## Formation energy and band gap: values for crystals that contain hafnium

The following entries cover 10 crystals that contain hafnium. Their formation energy and band gap are calculated values, obtained with PBEsol in Quantum ESPRESSO. Unlike the other columns, the mean atomic mass comes from the formula rather than from the calculations.

```
crystal	formation energy (eV/atom)	mean atomic mass (u)	band gap (eV)
ZrHf3O8 (I-42m)	-3.58	62.9	4.5
Hf2CO6 (C2)	-2.59	51.7	4.1
Zr2HfTiO8 (Cmm2)	-3.40	44.7	2.6
Zr2HfTiO8 (P-4m2)	-3.37	44.7	2.3
HfNiSi (half-Heusler)	-0.84	88.4	0.7
Hf2Nb3N5 (R-3m)	-1.52	70.6	0.0
HfTaC2 (P4/nmm)	-0.86	95.9	0.0
HfWMo2N2 (P4mm)	-0.76	97.0	0.0
Hf2Cr3CN4 (R-3m)	-0.85	58.1	0.0
HfTa2C3 (I4/mmm)	-0.81	96.1	0.0
```

As a rule, though not without exceptions, the crystals whose formation energy is higher have the smaller band gap. One exception is HfNiSi: its formation energy of -0.84 eV/atom is higher than the -1.52 eV/atom of Hf2Nb3N5, but its band gap, 0.7 eV, is larger than that of Hf2Nb3N5, 0.0 eV. A mean band gap of 3.4 eV is found for the 4 crystals that contain oxygen, and one of 0.1 eV for the remainder. Band gaps calculated with PBEsol are usually smaller than measured ones.